Calculated change in volume per atom, distance to the site's neighbours and maximum gap near the Fermi level for point defects in crystals that contain sodium

What follows is a table of 14 point defects in crystals that contain sodium. For each, the change in volume per atom, distance to the site's neighbours and maximum gap near the Fermi level come from calculations with PBE, carried out in the unnamed plane-wave code.

```json
[
  {"crystal": "NaLaO2", "crystal structure": "I4_1/amd", "defect": "Ca-doped, cell of 32 atoms", "change in volume (%)": 1.62, "mean distance to neighbours (Å)": 2.335, "max. gap near the Fermi level (eV)": 2.9},
  {"crystal": "NaTi2BiO6", "crystal structure": "C2/m", "defect": "N-doped, cell of 30 atoms", "change in volume (%)": -0.86, "mean distance to neighbours (Å)": 2.001, "max. gap near the Fermi level (eV)": 2.1},
  {"crystal": "NaLuS2", "crystal structure": "R-3m", "defect": "Cd-doped, cell of 28 atoms", "change in volume (%)": 0.36, "mean distance to neighbours (Å)": 2.903, "max. gap near the Fermi level (eV)": 1.9},
  {"crystal": "NaZnP", "crystal structure": "P4/nmm", "defect": "Cu-doped, +3% biaxial strain in the (001) plane, cell of 24 atoms", "change in volume (%)": -0.21, "mean distance to neighbours (Å)": 2.515, "max. gap near the Fermi level (eV)": 0.6},
  {"crystal": "NaCuO2", "crystal structure": "C2/m", "defect": "Li-doped, cell of 48 atoms", "change in volume (%)": -1.60, "mean distance to neighbours (Å)": 2.307, "max. gap near the Fermi level (eV)": 0.5},
  {"crystal": "Na2FeO4", "crystal structure": "Cmcm", "defect": "8.33% Mg", "change in volume (%)": -3.66, "mean distance to neighbours (Å)": 2.140, "max. gap near the Fermi level (eV)": 0.5},
  {"crystal": "NaSnP", "crystal structure": "Cmc2_1", "defect": "Ge-doped, +1% biaxial strain in the (10-10) plane, cell of 24 atoms", "change in volume (%)": 0.83, "mean distance to neighbours (Å)": 2.866, "max. gap near the Fermi level (eV)": 0.4},
  {"crystal": "NaLiAg2O2", "crystal structure": "C2/c", "defect": "Pb-doped, cell of 24 atoms", "change in volume (%)": 5.79, "mean distance to neighbours (Å)": 2.500, "max. gap near the Fermi level (eV)": 1.2},
  {"crystal": "Na2MgC2O6", "crystal structure": "R-3", "defect": "N-doped, cell of 44 atoms", "change in volume (%)": 0.71, "mean distance to neighbours (Å)": 1.310, "max. gap near the Fermi level (eV)": 2.8},
  {"crystal": "Na3VO4", "crystal structure": "I-42m", "defect": "Sn-doped, cell of 32 atoms", "change in volume (%)": 3.31, "mean distance to neighbours (Å)": 1.978, "max. gap near the Fermi level (eV)": 3.4},
  {"crystal": "NaSb3F10", "crystal structure": "P6_3", "defect": "As-doped, cell of 28 atoms", "change in volume (%)": 0.58, "mean distance to neighbours (Å)": 1.790, "max. gap near the Fermi level (eV)": 4.9},
  {"crystal": "NaNbO3", "crystal structure": "R3c", "defect": "F-doped, cell of 30 atoms", "change in volume (%)": -0.25, "mean distance to neighbours (Å)": 2.264, "max. gap near the Fermi level (eV)": 1.9},
  {"crystal": "Na2LiRh3O6", "crystal structure": "C2/m", "defect": "F-doped, cell of 36 atoms", "change in volume (%)": 1.47, "mean distance to neighbours (Å)": 2.313, "max. gap near the Fermi level (eV)": 0.3},
  {"crystal": "Na2O", "crystal structure": "antifluorite", "defect": "Mg-doped, cell of 48 atoms", "change in volume (%)": 0.77, "mean distance to neighbours (Å)": 2.103, "max. gap near the Fermi level (eV)": 1.7}
]
```

The change in volume per atom ranges from -3.66 % for Na2FeO4 with 8.33% Mg up to 5.79 % for Pb-doped NaLiAg2O2. Knowing the change in volume per atom of a crystal here tells us little about its maximum gap near the Fermi level.